Calculations with HSE06 in VASP give the lattice parameter c and mean nearest-neighbour distance for the 13 crystals with the wurtzite structure in the table below.

```
crystal  c (Å)  mean nearest-neighbour distance (Å)
SiC      5.034                               1.8787
AlN      4.970                               1.8857
GeC      5.286                               1.9701
MgO      5.048                               1.9709
ZnO      5.236                               1.9826
GaP      6.338                               2.3604
MgS      6.445                               2.4484
MnS      6.491                               2.4605
HgS      6.839                               2.5647
MgSe     6.806                               2.5732
HgSe     7.153                               2.6762
MgTe     7.439                               2.7953
HgTe     7.612                               2.8428
```

The mean nearest-neighbour distance ranges from 1.8787 Å for SiC up to 2.8428 Å for HgTe. There is a tendency for the lattice parameter c and the mean nearest-neighbour distance to rise together: crystals with a larger lattice parameter c usually have a larger mean nearest-neighbour distance. SiC and AlN go against the tendency. Although the lattice parameter c of SiC is larger (5.034 Å versus 4.970 Å), its mean nearest-neighbour distance is smaller than that of AlN (1.8787 Å versus 1.8857 Å).